For 13 crystals of space group P4/nmm, the table gives the band gap and lattice parameter a as calculated with r2SCAN+D3(BJ) in GPAW. The column of mean atomic mass comes from the formula, not from the calculations.

| crystal | mean atomic mass (u) | band gap (eV) | a (Å) |
|---|---|---|---|
| KLiTe | 57.9 | 3.2 | 4.79 |
| RbLiSe | 57.1 | 3.1 | 4.57 |
| SrPbBr4 | 102.4 | 3.0 | 5.70 |
| CsKS | 68.0 | 3.0 | 5.06 |
| BiClO | 86.8 | 3.0 | 3.89 |
| KNaTe | 63.2 | 2.7 | 4.98 |
| BaCuSeF | 74.7 | 1.7 | 4.20 |
| PbO | 111.6 | 1.5 | 3.97 |
| LiBeAs | 30.3 | 1.4 | 3.72 |
| BaCuTeF | 86.9 | 1.2 | 4.40 |
| KCuTe | 76.7 | 1.0 | 4.54 |
| ZrSiTe | 82.3 | 0.0 | 3.66 |
| CuSe | 71.3 | 0.0 | 3.74 |

As a tendency, a larger lattice parameter a is found together with a larger band gap. BiClO runs against this tendency: its band gap is larger than that of KCuTe (3.0 eV vs. 1.0 eV), but its lattice parameter a is smaller (3.89 Å vs. 4.54 Å).

Likewise, KLiTe has a larger band gap than SrPbBr4 (3.2 eV vs. 3.0 eV) but a smaller lattice parameter a (4.79 Å vs. 5.70 Å). The lattice parameter a ranges from 3.66 Å for ZrSiTe to 5.70 Å for SrPbBr4.